This table shows the Young's modulus, Debye temperature and band gap of 12 crystals with the zinc-blende structure. None of the values is measured: all were calculated in VASP 6.6.1 with r2SCAN+rVV10.

```
crystal  Young's modulus (GPa)  elastic Debye temperature (K)  band gap (eV)
HgTe                      36.3                         134.17            0.0
HgS                       37.2                         151.94            0.0
InBi                      41.1                         147.23            0.0
CdS                       44.0                         209.43            1.5
GaSb                      79.0                         257.05            0.5
AlSb                      81.0                         296.01            1.4
InP                       87.6                         301.45            1.1
InN                      141.8                         372.08            0.0
SnC                      228.6                         484.25            1.0
GaN                      251.9                         591.07            2.1
BP                       393.4                        1103.65            1.4
BN                       903.2                        1939.38            4.9
```

The mean band gap is 2.3 eV for the 3 crystals that contain nitrogen, and 0.8 eV for those that do not. If we compare the Young's modulus with the band gap, we see a general tendency for a higher Young's modulus to come with a larger band gap.

InN and CdS are one example that goes against this tendency. InN has the higher Young's modulus (141.8 GPa against 44.0 GPa), but its band gap is smaller: 0.0 eV against 1.5 eV. The tendency does not hold for SnC and AlSb either. Of the two, SnC has the higher Young's modulus, 228.6 GPa against 81.0 GPa for AlSb, while its band gap, 1.0 eV, is smaller than the 1.4 eV found for AlSb.